This table covers 10 point defects in crystals that contain iron. For each crystal it gives distance to the site's neighbours, density of states near the Fermi level and change in volume per atom, as calculated with r2SCAN in VASP.

```
crystal   crystal structure                      defect  mean distance to neighbours (Å)  DOS within 0.4 eV of the Fermi level (states/eV per atom)  change in volume (%)
FeNiPdPt               Pmmm                      25% Co                            2.606                                                      0.584                 -2.16
FePd3            Cu3Au type                    12.5% Mn                            2.756                                                      0.712                  0.35
ThFe2           cubic Laves                    12.5% Hf                            3.058                                                      1.087                 -2.23
Sc6FeSb2              P-62m  Pb-doped, cell of 27 atoms                            3.062                                                      0.878                  0.51
Fe11Si5               Pm-3m                      20% Sb                            2.610                                                      0.633                 10.53
FeTe2                  Pnnm                      25% Co                            2.577                                                      0.543                  0.77
Zr2Fe                I4/mcm                    12.5% Mn                            2.740                                                      1.015                  0.13
BaFe2As2             I4/mmm  Ca-doped, cell of 25 atoms                            3.651                                                      0.751                 -2.23
InFeO3                  R3c                    12.5% Cd                            2.274                                                      0.152                  1.63
FeSi              CsCl type  Sb-doped, cell of 32 atoms                            2.450                                                      0.654                  3.21
```

The distance to the site's neighbours is largest for Ca-doped BaFe2As2 (3.651 Å). It is smallest for InFeO3 with 12.5% Cd (2.274 Å). Where the density of states near the Fermi level is higher, the distance to the site's neighbours is usually larger too. One exception is ThFe2 with 12.5% Hf. Its density of states near the Fermi level of 1.087 states/eV per atom exceeds the 0.751 states/eV per atom of Ca-doped BaFe2As2. Its distance to the site's neighbours, 3.058 Å, is nevertheless smaller than the 3.651 Å of Ca-doped BaFe2As2. Another departure from the tendency involves Sb-doped FeSi and FeNiPdPt with 25% Co. Of the two, Sb-doped FeSi has the higher density of states near the Fermi level (0.654 states/eV per atom versus 0.584 states/eV per atom). Its distance to the site's neighbours is smaller, however, with 2.450 Å versus 2.606 Å for FeNiPdPt with 25% Co.